This table lists the ionisation energy, electron affinity, surface energy and band gap of 9 films with (100) faces. The values were calculated with PBEsol in VASP 6.6.1.

```
crystal	crystal structure	film	ionisation energy (eV)	electron affinity (eV)	surface energy (J/m²)	band gap (eV)
In2O3(100)	C2/m	17.4 Å	6.429	5.7	0.88	0.744
AlInP2(100)	Pmn2_1	6.0 Å	5.541	4.4	0.78	1.106
Al2GaInN4(100)	I-4	9.1 Å	4.792	4.3	2.62	0.450
Ga3In2As5(100)	C2	13.9 Å	4.717	3.9	0.82	0.827
GeSn4Te5(100)	I4	14.7 Å	4.322	3.9	0.33	0.436
GaAlN2(100)	P-4m2	7.9 Å	5.584	3.8	2.19	1.798
AlIn4As3P2(100)	I-4m2	4.2 Å	5.248	3.7	0.54	1.585
MgGeN2(100)	Pna2_1	13.8 Å	4.894	3.5	1.77	1.430
BaH2(100)	Pnma	6.6 Å	4.521	2.1	0.44	2.461
```

Crystals with a larger electron affinity tend to have a smaller band gap. This is a general trend and not a strict rule. One exception can be seen when AlInP2(100) is compared with GeSn4Te5(100). AlInP2(100) has the larger electron affinity, 4.4 eV against 3.9 eV. But its band gap is larger, 1.106 eV against 0.436 eV. The 5 crystals that contain indium have a mean electron affinity of 4.4 eV. The other crystals have a mean electron affinity of 3.3 eV.